## Notes on band gaps of crystals that contain indium

For 17 crystals that contain indium I calculated the band gaps with PBE, using Quantum ESPRESSO. The results are in the table. Structure relaxation was done earlier, with PBEsol. The mean atomic mass column comes straight from the formula, not from the calculations. Measured band gaps are usually larger than those calculated with PBE.

| crystal | mean atomic mass (u) | band gap (eV) |
|---|---|---|
| InSbAsP (Pmm2) | 86 | 0.00 |
| In2O (Pn-3m) | 82 | 0.00 |
| GaIn2As3 (P3m1) | 87 | 0.00 |
| In3AsPN (P3m1) | 77 | 0.00 |
| GaIn7N8 (P3m1) | 62 | 0.00 |
| InCu2Au2 (P3m1) | 127 | 0.00 |
| Ga2In2As3P (Pm) | 78 | 0.16 |
| Na5In3O4 (Pm) | 44 | 0.31 |
| In3AsP2 (Cc) | 80 | 0.31 |
| InAlSb2 (Pmn2_1) | 96 | 0.48 |
| Al3InSb3As (R3m) | 79 | 0.55 |
| GaIn2P3 (P3m1) | 65 | 0.60 |
| Al3In2P4N (Cm) | 45 | 0.68 |
| Ga2InN3 (Cm) | 49 | 0.77 |
| AlGaInN3 (Cm) | 42 | 1.35 |
| Mg2AlIn3O8 (R-3m) | 39 | 2.23 |
| Al4GaInN6 (Cm) | 31 | 2.45 |

As a rule in this table, a higher mean atomic mass goes together with a smaller band gap. An exception is InAlSb2: its mean atomic mass is higher than that of In3AsPN (96 u against 77 u), yet its band gap is larger (0.48 eV against 0.00 eV). The 6 crystals that contain aluminium have a mean band gap of 1.29 eV, the others one of 0.20 eV.